This table covers 9 crystals of space group Pm that contain germanium. Their lattice parameter b and mean nearest-neighbour distance come from PBE calculations run in the unnamed plane-wave code. The mean atomic mass is not a calculated result but follows from the formula.

| crystal | mean atomic mass (u) | b (Å) | mean nearest-neighbour distance (Å) |
|---|---|---|---|
| Pt3IrSi3Ge | 116.8 | 3.642 | 2.4322 |
| PdIr3Si2Ge2 | 110.6 | 3.506 | 2.4480 |
| NiPt3Si2Ge2 | 105.7 | 3.609 | 2.4112 |
| CoPt5Si5Ge | 103.9 | 3.407 | 2.4259 |
| SiGe5Sb8 | 97.5 | 4.411 | 2.7100 |
| Zr2HfTiSi3Ge | 70.7 | 3.791 | 2.5988 |
| NiRuSiGe | 65.1 | 3.118 | 2.3843 |
| Co2Ni2SiGe3 | 60.2 | 3.363 | 2.3260 |
| HfTi3Si3Ge | 59.9 | 3.708 | 2.5387 |

- Where the lattice parameter b is larger, the mean nearest-neighbour distance is usually larger too.
- Pt3IrSi3Ge and PdIr3Si2Ge2 run against this tendency: Pt3IrSi3Ge has the larger lattice parameter b (3.642 Å against 3.506 Å), yet its mean nearest-neighbour distance is smaller, 2.4322 Å against 2.4480 Å.
- Split by whether they contain nickel, the crystals differ in mean lattice parameter b: 3.363 Å for those 3, 3.744 Å for the others.